### Computed distance to the site's neighbours, density of states near the Fermi level and change in volume per atom for point defects in crystals that contain titanium

The table below lists the distance to the site's neighbours, density of states near the Fermi level and change in volume per atom of 9 point defects in crystals that contain titanium, all calculated with r2SCAN+D3(BJ) in the unnamed plane-wave code.

```
crystal     crystal structure                                             defect  mean distance to neighbours (Å)  DOS within 0.4 eV of the Fermi level (states/eV per atom)  change in volume (%)
Zr3TiTe7Se               P3m1                          I-doped, cell of 36 atoms                            2.996                                                       0.41                   0.7
Ti                       Cmmm  2.78% Hf, +3% biaxial strain in the (10-10) plane                            3.033                                                       1.01                   0.5
ZrTiSe4                  P2/m                         Cl-doped, cell of 24 atoms                            2.677                                                       0.37                  −0.2
TiS                   WC type                         Cl-doped, cell of 54 atoms                            2.503                                                       0.27                   0.1
TiTe2               CdI2 type                         Sb-doped, cell of 27 atoms                            2.930                                                       0.42                   3.3
Ti3In                P6_3/mmc                         Zn-doped, cell of 24 atoms                            2.860                                                       1.13                  −1.6
HfTi4N5                  R-3m                          C-doped, cell of 40 atoms                            2.158                                                       0.37                   0.4
Ti2GaC               P6_3/mmc                                           12.5% Si                            2.303                                                       0.39                   3.4
Ba3TiTa2O9              P-3m1                          S-doped, cell of 45 atoms                            2.329                                                       0.25                   2.6
```

The density of states near the Fermi level and the distance to the site's neighbours go roughly hand in hand: a higher density of states near the Fermi level usually comes with a larger distance to the site's neighbours. Zn-doped Ti3In and I-doped Zr3TiTe7Se go against this trend. Zn-doped Ti3In has the higher density of states near the Fermi level of the two (1.13 states/eV per atom against 0.41 states/eV per atom), yet its distance to the site's neighbours, 2.860 Å, is smaller than that of I-doped Zr3TiTe7Se, 2.996 Å.